Each row gives one of 15 crystals with the spinel structure, with the elastic constant C44, density, volume per atom and longitudinal speed of sound calculated with PBEsol in Quantum ESPRESSO 7.5.

```
crystal	C44 (GPa)	density (g/cm³)	volume per atom (Å³)	longitudinal speed of sound (km/s)
Ge2SiN4	252	5.789	9.4	9.514
ZnAl2O4	139	4.586	9.5	8.620
MgAl2O4	142	3.539	9.5	9.523
MgGa2O4	112	5.173	10.4	7.351
Li2MoO4	49	3.910	10.5	5.589
CdAl2O4	99	5.173	10.6	7.333
Hf2SiN4	147	9.111	11.5	6.962
Sc2ZnO4	91	4.434	11.7	7.736
Sc2CdO4	75	4.921	12.8	6.835
Rb2MoO4	14	4.089	19.2	3.966
Ga2CdS4	48	4.544	19.8	5.115
Mg2SiSe4	35	4.242	22.0	4.939
MgAl2Se4	43	4.236	22.1	4.981
Y2ZnS4	34	3.850	22.9	5.407
Y2MgS4	30	3.257	24.1	5.473
```

Where the longitudinal speed of sound is higher, the elastic constant C44 is usually higher as well. Sc2ZnO4 has a higher longitudinal speed of sound than Hf2SiN4 (7.736 km/s against 6.962 km/s). Its elastic constant C44, at 91 GPa, is nevertheless lower than the 147 GPa of Hf2SiN4. Likewise, Y2MgS4 does not follow the tendency relative to MgAl2Se4. Its longitudinal speed of sound is higher (5.473 km/s against 4.981 km/s), and its elastic constant C44 is nevertheless lower (30 GPa against 43 GPa). Averaged over the 3 crystals that contain silicon, the elastic constant C44 is 145 GPa, against 73 GPa for the rest.